Lattice parameter a and band gap of crystals of space group Fm-3m that contain oxygen

Calculations with PBEsol in GPAW 26.7.0 gave the lattice parameter a and band gap of the 10 crystals of space group Fm-3m that contain oxygen listed here.

| crystal | a (Å) | band gap (eV) |
|---|---|---|
| LaYAl2O6 | 7.47 | 3.05 |
| Ca2NbAlO6 | 7.66 | 3.04 |
| Ba2ZnWO6 | 8.10 | 2.93 |
| Sr3WO6 | 8.48 | 2.77 |
| K2TaNbO6 | 7.97 | 1.77 |
| CaSn2PbO6 | 8.08 | 1.66 |
| Cs2NbSbO6 | 8.19 | 1.38 |
| Na2NbBiO6 | 8.05 | 0.97 |
| Sr2LuFeO6 | 7.94 | 0.21 |
| Sr2CoWO6 | 7.86 | 0.00 |

The lattice parameter a and the band gap showed no evident connection among these crystals. Taken separately, the 3 crystals that contain strontium averaged 0.99 eV in band gap, while the others averaged 2.11 eV.

K2TaNbO6 and Sr2LuFeO6 had nearly the same lattice parameter a, 7.97 Å and 7.94 Å, but clearly different values of band gap, 1.77 eV and 0.21 eV. The largest band gap was calculated for LaYAl2O6, at 3.05 eV, and the smallest band gap for Sr2CoWO6, at 0.00 eV.